Values of minimum direct gap and formation energy for 15 crystals that contain indium follow. They were calculated with r2SCAN in GPAW 26.7.0. The mean atomic mass is not calculated but follows from the formula.

| crystal | structure | mean atomic mass (u) | minimum direct gap (eV) | formation energy (eV/atom) |
|---|---|---|---|---|
| ZnInCuSe3 | Cm | 80.1 | 0.191 | −0.6442 |
| AlGaIn4Sb6 | Cm | 107.2 | 0.244 | −0.2415 |
| In5As2P3 | Cm | 81.7 | 0.593 | −0.3880 |
| Al2In3Sb5 | Imm2 | 100.7 | 0.698 | −0.2569 |
| In2O3 | Pnma | 55.5 | 0.919 | −1.6215 |
| Al2Ga2InAs5 | Cm | 68.3 | 1.306 | −0.5072 |
| Ba2In2O5 | Ima2 | 64.9 | 1.340 | −2.2933 |
| InAlN2 | P-4m2 | 42.5 | 1.551 | −0.7738 |
| In2O3 | Ia-3 | 55.5 | 1.626 | −1.8461 |
| YScInN3 | Pm | 48.5 | 1.708 | −1.3114 |
| CsInCl2 | Cmcm | 79.7 | 1.734 | −1.5545 |
| NaInSe2 | I-42d | 73.9 | 1.948 | −1.0010 |
| In2CdF4 | I4/mmm | 59.7 | 2.907 | −1.9697 |
| AlInO3 | R3m | 38.0 | 3.147 | −2.5176 |
| KInAg2F6 | Fm-3m | 48.4 | 3.208 | −1.9867 |

The minimum direct gap ranges from 0.191 eV for ZnInCuSe3 to 3.208 eV for KInAg2F6. As the minimum direct gap rises, the formation energy mostly falls. NaInSe2 is an exception: its minimum direct gap is larger than that of Ba2In2O5 (1.948 eV against 1.340 eV), yet its formation energy is higher (−1.0010 eV/atom against −2.2933 eV/atom). Another exception: Al2In3Sb5 exceeds ZnInCuSe3 in minimum direct gap (0.698 eV against 0.191 eV), while its formation energy of −0.2569 eV/atom is higher than the −0.6442 eV/atom of ZnInCuSe3.